**Computed values of elastic constant C13, transverse speed of sound and longitudinal speed of sound in crystals of space group P6/mmm that contain boron**

The workflow computed elastic constant C13, transverse speed of sound and longitudinal speed of sound for 12 crystals of space group P6/mmm that contain boron. It used MACE-MPA-0 as the method and MACE 0.3.16 as the program. The results are collected in the following table.

| crystal | C13 (GPa) | transverse speed of sound (km/s) | longitudinal speed of sound (km/s) |
|---|---|---|---|
| Y3ScB8 | 75.4 | 5.41 | 8.587 |
| YSc3B8 | 113.1 | 6.36 | 10.246 |
| TaB2 | 154.5 | 4.27 | 6.641 |
| AlB2 | 150.3 | 4.70 | 10.300 |
| HoB2 | 78.9 | 4.13 | 6.517 |
| HfB2 | 129.5 | 4.54 | 7.019 |
| YZrCo6B4 | 157.6 | 3.94 | 7.081 |
| LaYRu6B4 | 111.2 | 2.75 | 5.508 |
| MnB2 | 147.9 | 5.35 | 8.936 |
| LaNi3B2 | 139.6 | 3.30 | 6.134 |
| MgB2 | 39.5 | 6.49 | 10.761 |
| WB2 | 143.0 | 3.28 | 5.859 |

The transverse speed of sound ranges from 2.75 km/s for LaYRu6B4 to 6.49 km/s for MgB2. Crystals with a higher longitudinal speed of sound mostly have a higher transverse speed of sound as well. AlB2 and Y3ScB8 are an example of an exception. Although the longitudinal speed of sound of AlB2 is higher, at 10.300 km/s against 8.587 km/s, its transverse speed of sound is lower, at 4.70 km/s against 5.41 km/s. Another exception is YZrCo6B4 compared with TaB2. YZrCo6B4 has the higher longitudinal speed of sound, at 7.081 km/s against 6.641 km/s. Its transverse speed of sound is nonetheless lower, at 3.94 km/s against 4.27 km/s. YSc3B8 and AlB2 stand close together in longitudinal speed of sound, at 10.246 km/s and 10.300 km/s. In transverse speed of sound they are clearly apart, at 6.36 km/s and 4.70 km/s.